Calculated band gap, lattice parameter c and volume per atom for crystals of space group Cc

We calculated the band gap, lattice parameter c and volume per atom of 8 crystals of space group Cc with r2SCAN+rVV10, using the unnamed plane-wave code, and the results are collected in the table.

```json
[
  {"crystal": "Si3Ge3N8", "band gap (eV)": 4.1, "c (Å)": 5.7711, "volume per atom (Å³)": 11.30},
  {"crystal": "Mg2CdS3", "band gap (eV)": 3.1, "c (Å)": 6.9971, "volume per atom (Å³)": 23.29},
  {"crystal": "Ga3AsP2", "band gap (eV)": 1.7, "c (Å)": 6.7395, "volume per atom (Å³)": 20.84},
  {"crystal": "Ga2InAsP2", "band gap (eV)": 1.4, "c (Å)": 6.8845, "volume per atom (Å³)": 22.50},
  {"crystal": "Ga2Te2S", "band gap (eV)": 1.3, "c (Å)": 7.3653, "volume per atom (Å³)": 28.69},
  {"crystal": "GaIn2AsP2", "band gap (eV)": 1.0, "c (Å)": 7.0658, "volume per atom (Å³)": 24.33},
  {"crystal": "ZnSnAsP", "band gap (eV)": 0.8, "c (Å)": 7.0311, "volume per atom (Å³)": 23.62},
  {"crystal": "In3AsP2", "band gap (eV)": 0.7, "c (Å)": 7.2853, "volume per atom (Å³)": 26.33}
]
```

Of all the crystals listed, Ga2Te2S has the largest volume per atom (28.69 Å³) and Si3Ge3N8 the smallest (11.30 Å³). Sorting the crystals by volume per atom gives exactly the same order as sorting them by lattice parameter c, with no exception.